The table lists the phonon-limited hole mobility at 300 K and bulk modulus of 6 crystals that contain magnesium, calculated with PBEsol in Quantum ESPRESSO 7.5. Mobilities combine HSE06 bands (VASP) with GGA electron–phonon couplings (Quantum ESPRESSO).

| crystal | structure | hole mobility at 300 K (cm²/(V s)) | bulk modulus (GPa) |
|---|---|---|---|
| KMgH3 | cubic perovskite | 197.79 | 37.07 |
| MgBeSe2 | P3m1 | 43.95 | 58.21 |
| MgTe | zinc blende | 30.84 | 36.42 |
| MgGeN2 | R-3m | 72.22 | 197.74 |
| MgSe | rock salt | 23.92 | 65.05 |
| MgCdS2 | P3m1 | 17.34 | 60.23 |

The bulk modulus is highest for MgGeN2 and lowest for MgTe. For these crystals, knowing the phonon-limited hole mobility at 300 K says little about the bulk modulus.